This table covers 8 crystals that contain oxygen. It shows mean nearest-neighbour distance, band gap and density. These were computed with r2SCAN, using VASP.

```
crystal             mean nearest-neighbour distance (Å)  band gap (eV)  density (g/cm³)
NaRu2BiO6 (P4/mmm)                                2.084           0.00              7.4
KLiTa2O6 (R3)                                     2.012           3.40              6.8
TiSiO4 (I-4m2)                                    1.795           2.42              3.9
CuBi2O6 (P4_2/mnm)                                2.050           0.00              8.4
LuTaO4 (R-3m)                                     2.098           3.10             10.5
BaWO4 (Cmcm)                                      2.018           2.47              7.5
BaSrIrO4 (I4mm)                                   2.172           0.00              7.8
ScTaO4 (P2_1)                                     2.016           3.63              7.3
```

There is a tendency here. A larger mean nearest-neighbour distance mostly means a higher density. The tendency does not hold for NaRu2BiO6 and CuBi2O6. The mean nearest-neighbour distance is 2.084 Å for NaRu2BiO6 and 2.050 Å for CuBi2O6. The density is 7.4 g/cm³ for NaRu2BiO6 and 8.4 g/cm³ for CuBi2O6, so lower for NaRu2BiO6. LuTaO4 has the highest density, at 10.5 g/cm³. TiSiO4 has the lowest, at 3.9 g/cm³. The mean nearest-neighbour distance of NaRu2BiO6 is 2.084 Å. For LuTaO4, it is 2.098 Å, nearly the same. But the density values are 7.4 g/cm³ and 10.5 g/cm³.